The data set covers 17 single layers. Their electron affinity, band gap and ionisation energy are computed values, from HSE06 calculations run in VASP 6.6.1. Structures were taken as relaxed with PBE prior to the calculations reported here.

```
crystal    electron affinity (eV)  band gap (eV)  ionisation energy (eV)
Pt3Se2S4                    4.344           2.33                    6.67
CaCdCl4                     3.508           5.50                    9.01
GaGeBiSe4                   4.633           1.06                    5.69
NiF2                        3.710           6.11                    9.82
P2Te2S                      3.706           1.05                    4.76
ZnBi2Te4                    4.319           1.03                    5.35
ZnCdI4                      3.721           3.22                    6.94
GeI2                        3.688           2.81                    6.50
GeSe2                       4.100           1.54                    5.64
As2Se3                      3.454           2.58                    6.04
As2S3                       3.396           3.26                    6.65
LiGaBr4                     4.585           3.28                    7.87
Bi4Te3Se3                   4.731           1.33                    6.06
SbAsN2                      2.752           2.74                    5.49
Y2Se2O                      4.304           0.83                    5.13
Zr2TeSe3                    5.201           0.88                    6.08
MnPS3                       4.417           1.97                    6.39
```

As a rule, though not without exception, a larger band gap is accompanied by a higher ionisation energy in this set. SbAsN2 and Zr2TeSe3 go against this tendency. The band gap of SbAsN2 is larger (2.74 eV compared with 0.88 eV), but its ionisation energy, at 5.49 eV, is lower than the 6.08 eV of Zr2TeSe3.

Averaged over the 4 entries that contain tellurium, the band gap is 1.07 eV, compared with 2.86 eV for the rest. Of the crystals listed, Y2Se2O has the smallest band gap (0.83 eV) and NiF2 the largest (6.11 eV).